The following values of density of states near the Fermi level, lattice parameter c and lattice parameter b were obtained from LDA calculations in SIESTA for 10 crystals of space group Pmma. The mean atomic mass is not a result of the calculations, but follows directly from the formula.

| crystal | DOS within 0.2 eV of the Fermi level (states/eV per atom) | c (Å) | b (Å) | mean atomic mass (u) |
|---|---|---|---|---|
| CuAuSn2 | 0.3 | 7.331 | 4.1561 | 124.5 |
| NbIr | 0.9 | 4.837 | 2.8059 | 142.6 |
| IrW | 0.6 | 4.781 | 2.7448 | 188.0 |
| IrMo | 0.7 | 4.765 | 2.7346 | 144.1 |
| TiPt | 1.0 | 4.771 | 2.7326 | 121.5 |
| TiPd | 1.2 | 4.791 | 2.7275 | 77.1 |
| PtW | 0.6 | 4.899 | 2.7186 | 189.5 |
| PtMo | 0.7 | 4.887 | 2.7044 | 145.5 |
| AgW | 0.7 | 5.119 | 2.6794 | 145.9 |
| VPt | 0.9 | 4.712 | 2.6553 | 123.0 |

On the whole, a higher density of states near the Fermi level goes together with a lower mean atomic mass in this table. The tendency does not hold for every pair. For AgW, the density of states near the Fermi level is higher than for CuAuSn2 (0.7 states/eV per atom and 0.3 states/eV per atom), but the mean atomic mass is higher (145.9 u and 124.5 u).